Poisson's ratio, mean nearest-neighbour distance and transverse speed of sound of crystals that contain silver

For 7 crystals that contain silver, we collect here the Poisson's ratio, mean nearest-neighbour distance and transverse speed of sound as obtained from r2SCAN calculations carried out in VASP.

| crystal | structure | Poisson's ratio | mean nearest-neighbour distance (Å) | transverse speed of sound (km/s) |
|---|---|---|---|---|
| Ag2Te | I4/mmm | 0.48 | 2.8994 | 0.513 |
| CdAg | WC type | 0.37 | 2.9414 | 1.556 |
| Ag3AsSe4 | Pmn2_1 | 0.37 | 2.4520 | 1.374 |
| GaAgSe2 | I-42d | 0.36 | 2.4796 | 1.771 |
| Ta3AgPtW3 | Pmmm | 0.36 | 2.7753 | 2.096 |
| AlGa2Ag3S6 | P31m | 0.35 | 2.4190 | 2.277 |
| CrAgS2 | R3m | 0.33 | 2.4083 | 2.541 |

The largest mean nearest-neighbour distance in the table belongs to CdAg (2.9414 Å), and the smallest to CrAgS2 (2.4083 Å). A higher Poisson's ratio generally goes along with a larger mean nearest-neighbour distance in this set. An example of an exception is provided by Ag3AsSe4 and Ta3AgPtW3. The Poisson's ratio is higher for Ag3AsSe4 (0.37) than for Ta3AgPtW3 (0.36), but the mean nearest-neighbour distance is smaller for Ag3AsSe4, at 2.4520 Å against 2.7753 Å.